The table below lists the net spin moment per atom and density of states near the Fermi level of 12 crystals that contain platinum, calculated with LDA in SIESTA 5.4.2. All structures had first been relaxed with a separate method, r2SCAN. Mean atomic masses were taken from the formulas, not from the calculations.

| crystal | structure | mean atomic mass (u) | net moment per atom (μB) | DOS within 0.2 eV of the Fermi level (states/eV per atom) |
|---|---|---|---|---|
| HfCoPtSi2 | Cmme | 98 | 0.1 | 0.6 |
| Co6NiPt | P-6m2 | 76 | 1.4 | 0.8 |
| Al2Ni2Cu3Pt3 | Pm | 95 | 0.1 | 0.8 |
| Fe5Ni2Pd2Pt | P4mm | 80 | 1.6 | 0.8 |
| MnPt3 | Cu3Au type | 160 | 1.0 | 0.9 |
| VPt4Ge | P-6m2 | 151 | 0.2 | 1.0 |
| Co6NiPt | Pmm2 | 76 | 1.3 | 1.0 |
| Fe5Co2Ni2Pt | P4mm | 71 | 1.9 | 1.0 |
| MnCoPtGe | F-43m | 95 | 1.3 | 1.0 |
| Mn2Pd5Pt | P4/mmm | 105 | 1.1 | 1.0 |
| CoPtMo2 | P3m1 | 111 | 0.2 | 1.1 |
| Mn2Ni5Pt | P4/mmm | 75 | 1.1 | 1.2 |

Compare the mean atomic mass and net spin moment per atom columns: a higher mean atomic mass tends to go with a smaller net spin moment per atom. HfCoPtSi2 and MnPt3 break the rule: MnPt3 has a higher mean atomic mass (160 u against 98 u) and still a larger net spin moment per atom (1.0 μB against 0.1 μB). Take the 6 crystals that contain nickel. Their mean net spin moment per atom is 1.2 μB, against 0.7 μB for the others.